# Films that contain cobalt: density of states near the Fermi level and work function

This table gives calculated values of density of states near the Fermi level and work function for 14 films that contain cobalt. The calculations were done with r2SCAN in the unnamed code.

```
crystal           crystal structure                     film  DOS within 0.2 eV of the Fermi level (states/eV per atom)  work function (eV)
Fe2CoNi3B6(010)                   –   9 Å, Co at the surface                                                       0.44               5.181
Ta10CoPtMo8(110)                  –   9 Å, Pt at the surface                                                       0.66               4.773
CoNiSiGe(001)                     –   9 Å, Co at the surface                                                       0.42               4.539
Ta10CoNiMo8(110)                  –   9 Å, Ni at the surface                                                       0.72               4.723
CoNiSi4(100)                   C2/m                   12.3 Å                                                       0.24               5.011
CoIrSiGe(100)                  P2_1                   18.4 Å                                                       0.51               4.603
CoS(10-10)                NiAs type                    5.7 Å                                                       0.96               5.371
CoNiSi2(100)                   P2_1                    4.4 Å                                                       0.54               4.776
Co2NiPtSi4(010)                   –  12 Å, Ni at the surface                                                       0.28               4.524
V2CoRuGe2(100)               Pmn2_1                    7.6 Å                                                       0.85               4.674
LaCoSi(100)                  P4/nmm                    6.0 Å                                                       0.85               2.839
CoCuSi2(010)                      –  11 Å, Cu at the surface                                                       0.47               3.963
CoMo2S4(110)                   C2/m                    9.2 Å                                                       0.59               4.902
Al4GaCo5(110)                P4/mmm                    6.0 Å                                                       0.73               4.877
```

Knowing the density of states near the Fermi level of a crystal in this table tells us little about its work function. The density of states near the Fermi level ranges from 0.24 states/eV per atom for CoNiSi4(100) up to 0.96 states/eV per atom for CoS(10-10). If we pick out the 6 crystals that contain nickel, their average density of states near the Fermi level is 0.44 states/eV per atom. For the others, it is 0.70 states/eV per atom.